The volume per atom, band gap and density of crystals that contain gallium

The table below listed the volume per atom, band gap and density of 8 crystals that contain gallium, all calculated with PBE+D3(BJ) in GPAW 26.7.0.

| crystal | structure | volume per atom (Å³) | band gap (eV) | density (g/cm³) |
|---|---|---|---|---|
| Al2Ga2AsP3 | Pm | 21.074 | 1.30 | 3.6 |
| AlGaAsP | R3m | 21.723 | 1.23 | 3.9 |
| Zn2Ga2S5 | P-3m1 | 17.404 | 0.00 | 4.6 |
| Al2Ga3As5 | Cm | 23.032 | 1.01 | 4.6 |
| AlGa3In4Se4S4 | Pm | 25.278 | 0.78 | 4.7 |
| AlGaSbAs | Pmm2 | 25.860 | 0.22 | 4.7 |
| GaIn5Se5S | Cm | 27.860 | 0.47 | 5.3 |
| GaIn2Sb3 | P3m1 | 32.803 | 0.00 | 5.6 |

Averaged over the 5 crystals that contain aluminium, the band gap was 0.91 eV. The remaining crystals averaged 0.16 eV. Crystals with a larger band gap mostly had a lower density, though the tendency was not strict. This did not hold for GaIn5Se5S and Zn2Ga2S5. Although the band gap was larger for GaIn5Se5S (0.47 eV) than for Zn2Ga2S5 (0.00 eV), the density of GaIn5Se5S (5.3 g/cm³) was higher than that of Zn2Ga2S5 (4.6 g/cm³).

The band gaps here came from PBE+D3(BJ), which usually gives values below those measured.